This table lists the minimum optical phonon frequency, density and band gap of 12 crystals of space group P-3m1. All values were calculated with PBE in VASP.

```
crystal     min. optical phonon at Γ (cm⁻¹)  density (g/cm³)  band gap (eV)
NaAu3O2                                 -71            8.059          1.372
Ca2NF                                   -56            2.912          1.623
RbAu3O2                                  19            7.278          1.817
K3NaCr2O8                                29            2.644          2.908
BaSrMg4Sb4                               42            4.210          0.868
K2PdC2                                   51            2.808          1.383
CaMn2Sb2                                 58            5.084          0.000
NiAuSb2                                  70            9.919          0.000
Ce2TeS2                                  72            5.450          0.000
SrCd2P2                                  72            5.103          0.711
Ni2RuSi6                                 74            5.106          0.000
TaAlN2                                  192            9.995          0.000
```

TaAlN2 has the highest minimum optical phonon frequency in the table, at 192 cm⁻¹. The lowest minimum optical phonon frequency belongs to NaAu3O2, at -71 cm⁻¹. As a rule, the band gap is smaller where the minimum optical phonon frequency is higher. This is a tendency, not a strict law. K3NaCr2O8 and NaAu3O2 are an example where the tendency fails: the minimum optical phonon frequency of K3NaCr2O8 is higher (29 cm⁻¹ against -71 cm⁻¹), and still its band gap, 2.908 eV, is larger than the 1.372 eV found for NaAu3O2. Averaging the minimum optical phonon frequency over the 3 crystals that contain oxygen gives -8 cm⁻¹. The same average over the other crystals gives 64 cm⁻¹.

When a frequency in the phonon table is negative, read it as imaginary. This indicates that the crystal is not stable in the structure we computed.